## Debye temperature, Young's modulus, elastic constant C11 and formation energy computed for crystals that contain mercury

For 14 crystals that contain mercury, the Debye temperature, Young's modulus, elastic constant C11 and formation energy were calculated at the PBE level using GPAW 26.7.0. The results are collected in the following table.

```
crystal            structure  elastic Debye temperature (K)  Young's modulus (GPa)  C11 (GPa)  formation energy (eV/atom)
CsHg2            cubic Laves                          66.36                   9.30       15.8                     -0.2235
RbHgBr3     cubic perovskite                         130.50                  21.66       38.9                     -1.0619
HgTe                wurtzite                         131.68                  33.98       52.4                     -0.1927
HgCdTe2                P-4m2                         144.28                  35.42       56.7                     -0.3292
MgHg2Te3               I-4m2                         144.80                  34.00       56.1                     -0.4146
MgHg2Te2Se              P3m1                         147.86                  34.11       56.6                     -0.4547
Mg2HgTe2Se             I-4m2                         173.55                  36.48       60.6                     -0.7502
Cd2HgSeS2               P3m1                         186.33                  43.69       76.7                     -0.4928
Zn2HgTe2Se             I-4m2                         189.14                  50.34       74.5                     -0.4187
MgHgS2                  P3m1                         214.66                  45.68       77.0                     -0.8007
Zn2HgSe2S              I-4m2                         224.50                  59.48       90.8                     -0.5589
Be2HgTe2Se             I-4m2                         238.72                  69.39       91.3                     -0.3346
Zn2CdHgS4               P3m1                         242.45                  58.49       85.2                     -0.5871
LiMg2Hg              Heusler                         274.00                  67.34       58.7                     -0.2660
```

At one end of the elastic constant C11 range stands Be2HgTe2Se with 91.3 GPa. At the other end stands CsHg2 with 15.8 GPa. The Young's modulus and the elastic constant C11 tend to rise together: where the Young's modulus is higher, the elastic constant C11 is usually higher too. The trend does not hold for every pair. LiMg2Hg has the higher Young's modulus (67.34 GPa against 45.68 GPa), yet its elastic constant C11 is lower than that of MgHgS2 (58.7 GPa against 77.0 GPa).